We calculated the surface energy and mean nearest-neighbour distance of 15 films with (10-11) faces with PBEsol, using GPAW 26.7.0, and collected the results in the table below.

```
crystal          crystal structure    film  surface energy (J/m²)  mean nearest-neighbour distance (Å)
Ga2Se3(10-11)                 R-3c   8.0 Å                   0.00                                2.477
AlB2(10-11)                 P6/mmm  14.2 Å                   1.73                                1.911
Al2S3(10-11)                  R-3c   7.5 Å                   0.26                                2.346
CaCd2Sb2(10-11)              P-3m1  10.6 Å                   0.58                                2.867
As3P(10-11)                   R-3m  21.7 Å                   0.39                                2.407
Li3Ga2(10-11)                 R-3m  10.9 Å                   0.82                                2.663
TiO2(10-11)                 P3_221   7.8 Å                   0.27                                1.809
BaTl2(10-11)              P6_3/mmc   8.0 Å                   0.67                                3.227
MgGeO3(10-11)                  R-3   8.2 Å                   1.75                                1.867
Al(10-11)                     R-3m   5.8 Å                   0.76                                2.623
Sc(10-11)                      hcp   5.0 Å                   1.29                                3.019
Y(10-11)                       hcp   8.2 Å                   1.09                                3.396
B6As(10-11)                   R-3m   9.7 Å                   2.83                                1.768
BaGe3(10-11)              P6_3/mmc  11.5 Å                   0.49                                2.801
Y2TeO6(10-11)                  R-3  19.5 Å                   0.77                                1.970
```

- Of all the crystals listed, B6As(10-11) has the highest surface energy at 2.83 J/m², while Ga2Se3(10-11) has the lowest at 0.00 J/m².
- For this set of crystals, knowing the surface energy tells us little about the mean nearest-neighbour distance.
- For Al(10-11) the surface energy is 0.76 J/m² and for Y2TeO6(10-11) it is 0.77 J/m², which is nearly the same. The mean nearest-neighbour distances differ clearly, though, at 2.623 Å and 1.970 Å.